### Computed maximum gap near the Fermi level and change in volume per atom for point defects in crystals that contain aluminium

The maximum gap near the Fermi level and change in volume per atom in this table came from PBE calculations run in GPAW, one for each of the 18 point defects in crystals that contain aluminium.

| crystal | crystal structure | defect | max. gap near the Fermi level (eV) | change in volume (%) |
|---|---|---|---|---|
| AlInAs2 | R3m | Pb-doped, −1.2% biaxial strain in the (0001) plane, cell of 28 atoms | 0.21 | 1.351 |
| Ga3AlAs4 | P3m1 | Si-doped, cell of 32 atoms | 0.26 | 0.238 |
| Al2Ga3As5 | R3m | Ge-doped, cell of 30 atoms | 0.27 | 1.285 |
| AlGaSbAs | R3m | Ge-doped, +2% biaxial strain in the (0001) plane, cell of 28 atoms | 0.31 | 0.565 |
| Al2GaBAs4 | Pm | Ge-doped, cell of 32 atoms | 0.35 | 3.402 |
| AlCo2O4 | Imma | Zn-doped, cell of 28 atoms | 0.43 | 0.270 |
| AlIn2As2P | Cm | 16.7% Si | 0.43 | 0.514 |
| AlGa2As3 | Imm2 | 16.7% Si | 0.50 | −0.115 |
| Al3SbAs2 | P3m1 | P-doped, cell of 24 atoms | 0.63 | −0.997 |
| BaAlSiH | P3m1 | 11.1% P, +0.5% biaxial strain in the (0001) plane | 0.66 | −0.202 |
| ScTa2AlO8 | Imm2 | P-doped, cell of 36 atoms | 0.76 | 3.022 |
| Al5AsP4 | I-4 | Ge-doped, cell of 40 atoms | 1.39 | 0.314 |
| AlInP2 | R3m | Mg-doped, cell of 28 atoms | 1.40 | −0.667 |
| AlAs | zinc blende | 3.7% Zn | 1.44 | −0.025 |
| Al2AsP | P3m1 | Zn-doped, cell of 36 atoms | 1.62 | −0.174 |
| LiAlH4 | Cmm2 | 6.25% O, +0.75% biaxial strain in the (110) plane | 3.24 | −3.752 |
| Al2O3 | R-3 | 25% Ge | 3.28 | 12.939 |
| Al4SiO8 | C2/m | 6.25% N | 3.67 | 1.140 |

We looked for a link between change in volume per atom and maximum gap near the Fermi level and, for these crystals, did not find a clear one. Averaged over the 4 crystals that contain oxygen, the change in volume per atom came to 4.343 %, and over the rest to 0.124 %. For change in volume per atom, the range ran from −3.752 % for LiAlH4 with 6.25% O up to 12.939 % for Al2O3 with 25% Ge.